## Crystals of space group R-3m and their Debye temperature, effective electron mass and lattice parameter c

We tabulate the Debye temperature, effective electron mass and lattice parameter c for 7 crystals of space group R-3m. Every entry was calculated. The method is optB88-vdW, and the program is CP2K.

| crystal | elastic Debye temperature (K) | electron mass (mₑ) | c (Å) |
|---|---|---|---|
| LaTlS2 | 216 | 1.10 | 22.331 |
| LaTlSe2 | 188 | 0.80 | 23.171 |
| HfGeN2 | 471 | 0.71 | 16.997 |
| LaTlTe2 | 161 | 0.60 | 24.571 |
| CsLaTe2 | 165 | 0.56 | 26.689 |
| LiAlS2 | 570 | 0.50 | 18.084 |
| CsBiS2 | 214 | 0.23 | 23.965 |

- Of all crystals here, LiAlS2 has the highest Debye temperature. Its value is 570 K. The lowest Debye temperature is that of LaTlTe2, at 161 K.
- The Debye temperature mostly falls as the lattice parameter c grows. A few crystals may break this pattern.
- Compare CsLaTe2 with LaTlTe2. The lattice parameter c is larger for CsLaTe2, at 26.689 Å against 24.571 Å. The Debye temperature of CsLaTe2, 165 K, is nevertheless higher than that of LaTlTe2, 161 K.
- Only one element differs along LaTlS2 216 K, LaTlSe2 188 K, LaTlTe2 161 K. It moves down the periodic table within its group. The Debye temperature goes down each time.